**A table of crystals that contain aluminium and their volume per atom and formation energy**

This table collects 15 crystals that contain aluminium together with their volume per atom and formation energy. The values come from calculations with PBEsol, run in VASP. One column is different from the rest: the mean atomic mass follows from the formula and is not a calculated result.

```
crystal               mean atomic mass (u)  volume per atom (Å³)  formation energy (eV/atom)
AlNiCuIr (P4mm)                       85.4                 12.25                     -0.1855
AlIn6As6P (Cm)                        85.5                 26.95                     -0.2254
Ti2AlMo (Heusler)                     54.7                 15.53                     -0.3167
Al4Co3Ni4 (P3m1)                      47.2                 11.73                     -0.3438
Al3GaInAs5 (Pm)                       64.0                 23.84                     -0.3474
AlTlAg2S4 (I-4)                       71.9                 22.71                     -0.4479
Al2GaAsP2 (Cm)                        43.4                 21.16                     -0.4688
Al7CuRu8 (I4/mmm)                     66.3                 13.09                     -0.4934
Al5Ga2InAs2N6 (Imm2)                  38.9                 13.79                     -0.6435
Zr2AlRh4Pb (R-3m)                    103.5                 16.49                     -0.7389
Y2Al3In3N8 (R-3m)                     44.7                 11.41                     -0.7543
Al3GaB2N6 (P1)                        21.4                  8.86                     -1.1761
Al5BN6 (R3)                           19.1                  9.61                     -1.3658
NaLiAlCoO4 (Cm)                       22.5                  8.76                     -2.0853
LuYAl2O6 (P3m1)                       41.4                 11.60                     -3.1692
```

The volume per atom runs from 8.76 Å³ for NaLiAlCoO4 up to 26.95 Å³ for AlIn6As6P. As a general tendency, the volume per atom is larger where the mean atomic mass is higher. The trend is not followed by AlNiCuIr and Al2GaAsP2. The mean atomic mass of AlNiCuIr is higher (85.4 u, against 43.4 u for Al2GaAsP2), while the volume per atom of AlNiCuIr, at 12.25 Å³, is smaller than the 21.16 Å³ of Al2GaAsP2. The crystals that contain arsenic, 4 in all, have a mean volume per atom of 21.43 Å³, while the other crystals have a mean of 12.91 Å³. The mean atomic mass is almost equal for AlNiCuIr (85.4 u) and AlIn6As6P (85.5 u). Their volume per atom, however, differs clearly, with 12.25 Å³ for AlNiCuIr and 26.95 Å³ for AlIn6As6P.